**Maximum atomic spin moment, mean nearest-neighbour distance, density and band gap of crystals of space group C2/m**

The table lists the maximum atomic spin moment, mean nearest-neighbour distance, density and band gap of 8 crystals of space group C2/m, calculated with optB88-vdW in SIESTA.

\begin{tabular}{lrrrr}
\hline
crystal & max. spin moment of an atom (μB) & mean nearest-neighbour distance (Å) & density (g/cm³) & band gap (eV) \\
\hline
MnCl2 & 4.580 & 2.5446 & 3.095 & 1.9 \\
MnPS3 & 4.234 & 2.1807 & 2.953 & 1.0 \\
MnBiS3 & 2.795 & 2.4431 & 5.364 & 0.4 \\
FePS3 & 3.270 & 2.1568 & 3.091 & 0.2 \\
Ta5CrC6 & 2.123 & 2.1997 & 12.979 & 0.0 \\
Ti2NbMoO8 & 1.332 & 1.9893 & 5.104 & 0.0 \\
MnBiTe3 & 3.381 & 2.8069 & 6.927 & 0.0 \\
Zr5VN6 & 1.728 & 2.2437 & 6.925 & 0.0 \\
\hline
\end{tabular}

Where the maximum atomic spin moment is larger, the band gap tends to be larger too. The trend fails for MnBiTe3 against MnBiS3. With the larger maximum atomic spin moment (3.381 μB against 2.795 μB), MnBiTe3 has the smaller band gap (0.0 eV against 0.4 eV). For the 4 crystals that contain manganese, the band gap averages 0.8 eV. For the others it averages 0.1 eV.